### Summary of computed mean nearest-neighbour distance, density, formation energy and lattice parameter c for crystals of space group C2/m that contain chlorine

Listed below are the mean nearest-neighbour distance, density, formation energy and lattice parameter c of 7 crystals of space group C2/m that contain chlorine, each computed at the PBEsol level with Quantum ESPRESSO 7.5.

```
crystal,mean nearest-neighbour distance (Å),density (g/cm³),formation energy (eV/atom),c (Å)
Cu2Ag3Cl5,2.392,4.925,-0.4044,8.8745
Cs2CrFeCl6,2.649,3.766,-1.3902,5.7975
CsCrCl3,2.613,3.580,-1.4374,6.1254
Sr2CN2Cl2,2.119,3.301,-1.6595,7.1798
Na5Br2Cl3,2.813,2.668,-1.7748,9.0770
Li4BrCl3,2.526,2.597,-1.8336,6.3185
RbK5Cl6,3.100,2.208,-1.9967,7.6885
```

Among these crystals, the formation energy reached its maximum of -0.4044 eV/atom for Cu2Ag3Cl5 and its minimum of -1.9967 eV/atom for RbK5Cl6. No crystal changed position between the ordering by formation energy and the ordering by density.